## Calculated band gaps for crystals that contain lithium

We calculated band gaps for 8 crystals that contain lithium. The runs used r2SCAN+D3(BJ) in VASP. Results are in the table. Unlike the other columns, mean atomic mass is not a calculated value. It is set by the formula.

| crystal | structure | band gap (eV) | mean atomic mass (u) |
|---|---|---|---|
| LiAuSb | half-Heusler | 0.0 | 109 |
| LiH3Se3C | Pna2_1 | 2.2 | 32 |
| LiSi2N3 | Cmc2_1 | 5.8 | 18 |
| LiAuSb | P4/nmm | 0.0 | 109 |
| Li2AgSb | Heusler | 0.0 | 61 |
| LiC | Immm | 3.7 | 9 |
| Li2S | P6_3/mmc | 4.3 | 15 |
| Li2MgHgF6 | P4/mmm | 0.6 | 35 |

Crystals with a larger band gap mostly have a lower mean atomic mass. An exception: LiSi2N3 has a larger band gap than LiC (5.8 eV, 3.7 eV), but a higher mean atomic mass (18 u, 9 u). For crystals that contain antimony (3 of them), the average band gap is 0.0 eV. For the others it is 3.3 eV.